The table below lists the electron affinity, band gap and ionisation energy of 10 sheets that contain bismuth, as calculated with SCAN in VASP. All structures were first relaxed with PBEsol, and the calculations were then performed on them.

```json
[
  {"crystal": "Bi3SbTe3Se3", "electron affinity (eV)": 4.8, "band gap (eV)": 0.59, "ionisation energy (eV)": 5.4},
  {"crystal": "BiSbSe3", "electron affinity (eV)": 4.9, "band gap (eV)": 0.76, "ionisation energy (eV)": 5.7},
  {"crystal": "MnBi2Te4", "electron affinity (eV)": 4.1, "band gap (eV)": 0.77, "ionisation energy (eV)": 4.8},
  {"crystal": "BiSb3Te6", "electron affinity (eV)": 4.3, "band gap (eV)": 0.82, "ionisation energy (eV)": 5.1},
  {"crystal": "BiSbS3", "electron affinity (eV)": 5.2, "band gap (eV)": 0.84, "ionisation energy (eV)": 6.0},
  {"crystal": "BiSbTe3", "electron affinity (eV)": 4.4, "band gap (eV)": 0.86, "ionisation energy (eV)": 5.2},
  {"crystal": "Bi3SbSe6", "electron affinity (eV)": 5.0, "band gap (eV)": 0.92, "ionisation energy (eV)": 5.9},
  {"crystal": "MnBi2Se4", "electron affinity (eV)": 4.5, "band gap (eV)": 0.92, "ionisation energy (eV)": 5.4},
  {"crystal": "Bi3SbTe6", "electron affinity (eV)": 4.4, "band gap (eV)": 0.97, "ionisation energy (eV)": 5.4},
  {"crystal": "GeBi2Te4", "electron affinity (eV)": 4.1, "band gap (eV)": 1.09, "ionisation energy (eV)": 5.2}
]
```

- A tendency can be seen in the table: a higher ionisation energy mostly comes with a larger electron affinity.
- Not every pair follows this pattern. For GeBi2Te4 the ionisation energy is 5.2 eV and for BiSb3Te6 it is 5.1 eV, so GeBi2Te4 has the higher ionisation energy, yet the electron affinity of GeBi2Te4, 4.1 eV, is smaller than the 4.3 eV of BiSb3Te6.
- A mean electron affinity of 4.3 eV is found for the 6 crystals that contain tellurium, compared with 4.9 eV for the rest.